Calculated defect formation energy and maximum gap near the Fermi level of point defects in crystals that contain oxygen

Calculations with PBEsol in VASP supplied the defect formation energy and maximum gap near the Fermi level of the 15 point defects in crystals that contain oxygen shown in the table.

```
crystal    crystal structure                                                                     defect  defect formation energy (eV)  max. gap near the Fermi level (eV)
ZrHfTi2O8                 Pm                                  O vacancy (site 1 of 8), cell of 23 atoms                         5.030                               2.535
SiO2                      P1                                  O vacancy (site 5 of 8), cell of 23 atoms                         1.422                               4.792
CdAs2O6                P-31m                                           O interstitial, cell of 28 atoms                         2.199                               1.009
ZrTiO4                I4_1/a                                               Zr vacancy, cell of 23 atoms                        16.421                               2.556
InCuO2                  R-3m                                               In vacancy, cell of 27 atoms                         5.570                               0.969
Ga2O3                   R-3c                                           O interstitial, cell of 41 atoms                         6.066                               2.089
SrBi2O6                P-31m                                          Bi interstitial, cell of 28 atoms                        −0.577                               0.858
MgZnO2                Pmc2_1                                  O vacancy (site 1 of 2), cell of 31 atoms                         4.791                               2.194
AlPO4                    I-4  Al-on-P antisite, −1% biaxial strain in the (001) plane, cell of 30 atoms                         4.814                               5.216
Na2Sb4O11               R-3c                                               Na vacancy, cell of 33 atoms                         5.197                               0.870
ZnCdSiO4          I2_12_12_1                                        Cd-on-Si antisite, cell of 28 atoms                        10.005                               1.467
Li2SiO3               Cmc2_1                                  O vacancy (4-fold site), cell of 35 atoms                         5.721                               3.928
CsYO2               P6_3/mmc                                          Li interstitial, cell of 33 atoms                         1.258                               2.918
TaNbO5                    Pm                                        Nb-on-Ta antisite, cell of 28 atoms                         0.558                               1.829
Zr2SiGeO8                I-4                                 O vacancy (next to 1 Si), cell of 23 atoms                         5.845                               2.048
```

The maximum gap near the Fermi level is largest for the Al-on-P antisite in AlPO4, with 5.216 eV, and smallest for the Bi interstitial in SrBi2O6, with 0.858 eV. No consistent trend connects the defect formation energy with the maximum gap near the Fermi level in this table. The defect formation energy hardly distinguishes the O vacancy in MgZnO2 from the Al-on-P antisite in AlPO4, at 4.791 eV and 4.814 eV, whereas the maximum gap near the Fermi level differs clearly: 2.194 eV against 5.216 eV.

Defect energies are stated for neutral defects, with atoms exchanged against the pure elements.